# Computed band gaps across crystals that contain tungsten

Below are 10 crystals that contain tungsten with their band gaps, as calculated using GPAW with HSE06@PBE. Relaxation of the crystal structures had been carried out with r2SCAN+D3(BJ) beforehand. The mean atomic mass is not a calculated result. It follows directly from the formula.

| crystal | band gap (eV) | mean atomic mass (u) |
|---|---|---|
| W4Te3Se5 (P3m1) | 0.63 | 126.1 |
| W2TeSe3 (C2/m) | 1.28 | 122.0 |
| W3MoTe4S4 (Pm) | 0.91 | 107.2 |
| W4TeSe4S3 (P3m1) | 0.97 | 106.3 |
| W2Se3S (R3m) | 1.42 | 106.1 |
| WMoSe4 (P-6m2) | 1.32 | 99.3 |
| WSeS (Pm) | 1.39 | 98.3 |
| W2SeS3 (Cm) | 1.43 | 90.5 |
| WMo3Se2S6 (Pmm2) | 1.35 | 68.5 |
| WMo3S8 (Pmm2) | 1.37 | 60.7 |

Of all entries, W2SeS3 has the largest band gap at 1.43 eV, while W4Te3Se5 has the smallest at 0.63 eV. Crystals with a larger band gap mostly have a lower mean atomic mass, though not in every case. One exception: W2Se3S has the larger band gap (1.42 eV against 1.35 eV for WMo3Se2S6), yet its mean atomic mass (106.1 u) is higher than that of WMo3Se2S6 (68.5 u). Likewise, W2SeS3 shows a larger band gap than WMo3S8 (1.43 eV vs. 1.37 eV), while its mean atomic mass is higher (90.5 u vs. 60.7 u). The 4 crystals that contain tellurium have a mean band gap of 0.95 eV. The others average 1.38 eV.